The table below lists the calculated density of states near the Fermi level and substitution energy of 14 point defects in crystals that contain titanium. All values were obtained with PBEsol in VASP.

| crystal | crystal structure | defect | DOS within 0.4 eV of the Fermi level (states/eV per atom) | substitution energy (eV) |
|---|---|---|---|---|
| Ti2Zn | I4/mmm | Cd-doped, cell of 27 atoms | 0.909 | 0.5 |
| Ti6Ni16Ge7 | Fm-3m | Hf-doped, cell of 29 atoms | 0.694 | -0.5 |
| TiCrP | P-62m | Nb-doped, cell of 27 atoms | 0.648 | 0.7 |
| Ti2VN3 | I4/mmm | Co-doped, cell of 30 atoms | 0.561 | 3.0 |
| Ti2N | I4_1/amd | B-doped, cell of 30 atoms | 0.513 | 3.8 |
| TiMoN2 | P3m1 | V-doped, cell of 32 atoms | 0.500 | -1.1 |
| Ti2NbN3 | I4/mmm | Sn-doped, cell of 30 atoms | 0.433 | 5.2 |
| TiMo3N4 | P-6m2 | Bi-doped, cell of 32 atoms | 0.424 | 5.9 |
| Ti2CrCN2 | P-3m1 | O-doped, cell of 24 atoms | 0.417 | -3.7 |
| ZrTiSi2 | Pmn2_1 | Ga-doped, cell of 32 atoms | 0.386 | 0.6 |
| TiN | I4/mmm | Cl-doped, −1% biaxial strain in the (001) plane, cell of 32 atoms | 0.381 | 4.6 |
| TiTaAlC | P-3m1 | Zn-doped, cell of 32 atoms | 0.338 | 0.7 |
| Ti2CN | R-3m | P-doped, cell of 28 atoms | 0.331 | 1.6 |
| ZrTiC2 | R-3m | Hf-doped, cell of 28 atoms | 0.166 | -0.3 |

No clear connection between the substitution energy and the density of states near the Fermi level emerges from these values. Averaged over the 4 crystals that contain carbon, the density of states near the Fermi level is 0.313 states/eV per atom, compared with 0.545 states/eV per atom for the remaining ones.

Energies of the neutral defects are given relative to the pure elements, with which atoms are exchanged.